The rows hold 12 crystals of space group Pm. Their minimum optical phonon frequency and maximum zone-centre phonon frequency without LO shift are calculated values, obtained with MACE-MPA-0 in MACE. Mean atomic masses follow from the formulas. They are not results of the calculations.

| crystal | mean atomic mass (u) | min. optical phonon at Γ (cm⁻¹) | max. phonon at Γ, no LO shift (cm⁻¹) |
|---|---|---|---|
| YScGaN3 | 41 | 79.16 | 587.6 |
| ScGa3In4N8 | 52 | 65.73 | 635.5 |
| YScAlN3 | 34 | 111.46 | 634.8 |
| PtIrSi | 138 | 34.37 | 409.7 |
| NiPd3Pt2Ge3 | 110 | 55.03 | 244.5 |
| Mg3Hg5O8 | 75 | 16.80 | 529.8 |
| Ti4Ni3PdSi4 | 49 | 120.80 | 375.2 |
| Sc2AlGa3N6 | 34 | 63.76 | 638.9 |
| MnFe2PtB4 | 51 | 95.62 | 617.3 |
| GaB2AsN4 | 28 | 138.39 | 855.6 |
| Zr4Ni4Si3Ge | 63 | 88.44 | 362.7 |
| Si4GeSnN8 | 30 | 95.21 | 971.3 |

Where the minimum optical phonon frequency is higher, the mean atomic mass is mostly lower. MnFe2PtB4 and Sc2AlGa3N6 go against this. MnFe2PtB4 has the higher minimum optical phonon frequency (95.62 cm⁻¹ against 63.76 cm⁻¹) but the higher mean atomic mass (51 u against 34 u).